Listed here are 9 crystals of space group Pa-3 with their density and volume per atom, calculated at the LDA level using VASP. I obtained the mean atomic mass from the formula, not from the calculations.

```
crystal  mean atomic mass (u)  density (g/cm³)  volume per atom (Å³)
MgH2                     8.77             1.65                 8.825
MgO2                    18.77             3.43                 9.083
MgF2                    20.77             3.60                 9.576
AlAs                    50.95             4.11                20.570
NiSe2                   72.21             7.42                16.166
GaAs                    72.32             5.93                20.261
HfS2                    80.87             6.84                19.631
TaS2                    81.69             7.61                17.818
InAs                    94.87             6.32                24.921
```

Crystals with a higher mean atomic mass mostly have a larger volume per atom as well. TaS2 does not fit this tendency: its mean atomic mass is higher than that of AlAs (81.69 u against 50.95 u), yet its volume per atom is smaller (17.818 Å³ against 20.570 Å³). The mean volume per atom is 9.161 Å³ for the 3 crystals that contain magnesium and 19.895 Å³ for the others.